# Calculated formation energy and density of states near the Fermi level of crystals that contain antimony

For 9 crystals that contain antimony, the formation energy and density of states near the Fermi level were calculated with LDA using CP2K 2026.2. The results are collected in the following table.

```
crystal	formation energy (eV/atom)	DOS within 0.2 eV of the Fermi level (states/eV per atom)
Al4Sb3P (Cmmm)	0.14	0.48
MgNi2Sb (Heusler)	-0.15	0.41
BSbP2 (P-3m1)	0.05	0.26
MnNiSb (half-Heusler)	-0.12	0.24
B2SbN (P3m1)	0.61	0.21
GaInSbN (R3m)	-0.20	0.20
Ga2InSbN2 (P3m1)	-0.15	0.20
In3SbTe3Se3 (Pm)	-0.31	0.19
CuSbI2F2 (P4mm)	-1.18	0.10
```

Crystals with a higher density of states near the Fermi level tend to have a higher formation energy as well. Comparing MgNi2Sb with B2SbN gives a counterexample. The density of states near the Fermi level is higher for MgNi2Sb (0.41 states/eV per atom against 0.21 states/eV per atom), while the formation energy is lower (-0.15 eV/atom against 0.61 eV/atom). Of the crystals in the table, B2SbN has the highest formation energy (0.61 eV/atom) and CuSbI2F2 the lowest (-1.18 eV/atom).